## On the shear modulus, longitudinal speed of sound, bulk modulus and Poisson's ratio of crystals of space group R3m

This table collects calculated values of shear modulus, longitudinal speed of sound, bulk modulus and Poisson's ratio for 8 crystals of space group R3m. The calculations used PBEsol as implemented in VASP.

```
crystal     shear modulus (GPa)  longitudinal speed of sound (km/s)  bulk modulus (GPa)  Poisson's ratio
Sn4S7O                       30                                4.39               46.82            0.236
Li3TaSe3S                     6                                2.32               10.49            0.270
BaTiS3                       35                                5.24               70.91            0.289
CsLiTaNbO6                   29                                4.89              111.87            0.379
ZnBeTeS                      32                                4.76               63.23            0.286
In4SbP3                      24                                4.21               57.92            0.317
Cd5Te4Se                     14                                3.30               45.30            0.360
TaCu3SeS3                    27                                3.80               43.81            0.245
```

The longitudinal speed of sound ranges from 2.32 km/s for Li3TaSe3S to 5.24 km/s for BaTiS3. The longitudinal speed of sound broadly follows the bulk modulus.

One exception is CsLiTaNbO6. Its bulk modulus of 111.87 GPa exceeds the 70.91 GPa of BaTiS3, but its longitudinal speed of sound (4.89 km/s) is lower than that of BaTiS3 (5.24 km/s). The 3 crystals that contain selenium have a mean longitudinal speed of sound of 3.14 km/s. The others average 4.70 km/s.

Such calculations cannot establish that all of these crystals can be made. Some of them have only been described on paper.